Results for crystals of space group Pm-3m that contain nitrogen: minimum direct gaps

My calculations with HSE06 in VASP 6.6.1 gave the minimum direct gaps of the 7 crystals of space group Pm-3m that contain nitrogen shown in the table. The crystal structures used here had already been relaxed with PBEsol. I did not calculate the mean atomic mass, since it can be worked out from the chemical formula alone.

| crystal | mean atomic mass (u) | minimum direct gap (eV) |
|---|---|---|
| Al3InN4 | 31.47 | 4.52 |
| ScAl3N4 | 22.74 | 3.43 |
| YAl3N4 | 28.23 | 2.80 |
| ScIn3N4 | 55.68 | 1.92 |
| Ca3SbN | 51.20 | 1.11 |
| Sr3SbN | 79.73 | 0.93 |
| Sr3BiN | 97.17 | 0.90 |

Of all the crystals in the table, Al3InN4 has the largest minimum direct gap (4.52 eV) and Sr3BiN the smallest (0.90 eV). As far as I can see, the mean atomic mass tends to be lower where the minimum direct gap is larger, with some exceptions.

For Al3InN4 and ScAl3N4, the relation is reversed. The minimum direct gap of Al3InN4 is larger (4.52 eV against 3.43 eV), but its mean atomic mass is higher (31.47 u against 22.74 u). If I only take the 3 crystals that contain aluminium, the mean minimum direct gap is 3.58 eV. The other crystals give a mean of 1.22 eV.